Results for nitrogen interstitials: defect formation energy and density of states near the Fermi level

Each row is one of 9 nitrogen interstitials. The columns hold the defect formation energy and density of states near the Fermi level. We calculated them in VASP with r2SCAN.

```
crystal	crystal structure	defect	defect formation energy (eV)	DOS within 0.4 eV of the Fermi level (states/eV per atom)
ZrB2	P6/mmm	N interstitial, cell of 25 atoms	3.550	0.2
Al5GaAs3N3	P3m1	N interstitial, cell of 49 atoms	2.582	0.1
Zr4HfN5	I4/m	N interstitial, cell of 31 atoms	2.325	0.3
Pt8Si5Ge3	Pm	N interstitial, cell of 33 atoms	2.003	0.2
GaIn2Te3	P-3m1	N interstitial, cell of 25 atoms	1.835	0.4
Fe	bcc	N interstitial, cell of 33 atoms	-0.126	0.7
YIr2Si2	I4/mmm	N interstitial, cell of 26 atoms	-0.453	0.3
ThLuAl6	P-6m2	N interstitial, cell of 25 atoms	-0.974	0.4
Th3Al2	P4/mbm	N interstitial, cell of 31 atoms	-2.729	0.9
```

- The N interstitial in ZrB2 has the highest defect formation energy in the table, at 3.550 eV. The N interstitial in Th3Al2 has the lowest defect formation energy, at -2.729 eV.
- In most cases a higher defect formation energy goes with a lower density of states near the Fermi level.
- The N interstitial in GaIn2Te3 and the N interstitial in YIr2Si2 break the pattern. The N interstitial in GaIn2Te3 has the higher defect formation energy, at 1.835 eV against -0.453 eV. Its density of states near the Fermi level, 0.4 states/eV per atom, is higher than the 0.3 states/eV per atom of the N interstitial in YIr2Si2.
- The mean defect formation energy is -0.374 eV for the 3 crystals that contain aluminium. It is 1.522 eV for all the others.

The defect energies are for neutral defects, with atoms exchanged with the pure elements.